For 17 crystals that contain tungsten, the Young's modulus, longitudinal speed of sound and elastic constant C33 were calculated with PET-MAD-S 1.6, using UPET, and are collected in the table below.

```
crystal	Young's modulus (GPa)	longitudinal speed of sound (km/s)	C33 (GPa)
WSe3 (P4/nmm)	36.32	2.98	12.77
BaWS4 (I4_1/a)	26.74	3.27	46.50
Ta2NbRu4W (P4mm)	130.82	4.45	285.02
TiWGe2 (P4mm)	222.30	5.16	353.56
TaWGe4 (P4/mmm)	312.73	5.34	372.57
TiWN (P4/nmm)	262.67	5.57	237.64
W2SiGe (P-6m2)	350.64	5.68	478.43
VWN (P4/nmm)	303.67	5.84	451.66
RuWN (P4/nmm)	321.40	5.87	440.46
Ta2WCN2 (P-6m2)	447.97	5.89	647.02
WP (WC type)	334.10	5.90	486.57
CsWN2F (P4/mmm)	268.67	5.91	185.17
W2SiC (P-6m2)	374.57	5.91	443.90
WSiC2 (P-4m2)	201.42	6.18	352.62
WMoO6 (P4/nmm)	189.15	6.28	106.66
RuWO4 (P-42_1m)	259.46	6.46	351.70
VWN2 (P-6m2)	449.76	6.85	678.05
```

- With 449.76 GPa, the Young's modulus of VWN2 is the highest in the table. The Young's modulus of BaWS4, 26.74 GPa, is the lowest.
- Crystals with a higher elastic constant C33 tend to have a higher Young's modulus as well, though not without exception.
- The trend does not hold for WSiC2 and CsWN2F. Although WSiC2 has the higher elastic constant C33, 352.62 GPa compared with 185.17 GPa, its Young's modulus of 201.42 GPa is lower than that of CsWN2F, 268.67 GPa.
- The 6 crystals that contain nitrogen have a mean Young's modulus of 342.36 GPa. For the others, the mean is 221.66 GPa.